Calculations with PET-MAD-S 1.6+D3(BJ) in UPET gave the density, formation energy and volume per atom of 14 crystals that contain tin shown in the table. Mean atomic mass is derived from the formula, not from the calculations.

| crystal | structure | density (g/cm³) | formation energy (eV/atom) | volume per atom (Å³) | mean atomic mass (u) |
|---|---|---|---|---|---|
| TiSn3SeS7 | P3m1 | 4.4 | −0.8043 | 22.485 | 59 |
| Sn3N4 | I-43d | 6.6 | 0.1488 | 14.780 | 59 |
| Ge3Sn | P-6m2 | 5.4 | 0.0517 | 25.732 | 84 |
| SiSnSe3S | P3m1 | 5.1 | −0.3993 | 22.754 | 69 |
| SiSnC2 | P3m1 | 5.4 | 0.3552 | 13.044 | 43 |
| GeSn2Se3S3 | P31m | 5.1 | −0.4037 | 23.454 | 71 |
| Si2SnN4 | Imma | 5.6 | −0.5873 | 9.760 | 33 |
| Mg2SnBr6 | C2/m | 4.1 | −1.5808 | 29.271 | 72 |
| MgSnPbBr6 | P312 | 4.9 | −1.3186 | 31.527 | 92 |
| Ba2SnPbCl8 | P4mm | 4.3 | −2.1208 | 28.198 | 74 |
| GeSnSb4Te8 | Cm | 6.3 | −0.1514 | 31.865 | 121 |
| PtSn3Se2S6 | Cm | 5.5 | −0.5404 | 22.543 | 75 |
| GeSn2N4 | P2_1/m | 5.7 | 0.0579 | 15.133 | 52 |
| Cu2ZnSnSe4 | I-42m | 5.7 | −0.4595 | 22.746 | 78 |

The data show a general tendency for volume per atom to increase as mean atomic mass increases. The tendency does not hold for PtSn3Se2S6 compared with GeSn2Se3S3. Although PtSn3Se2S6 has the higher mean atomic mass (75 u, against 71 u for GeSn2Se3S3), its volume per atom of 22.543 Å³ is smaller than the 23.454 Å³ of GeSn2Se3S3. The largest volume per atom in the table is that of GeSnSb4Te8 (31.865 Å³), the smallest that of Si2SnN4 (9.760 Å³).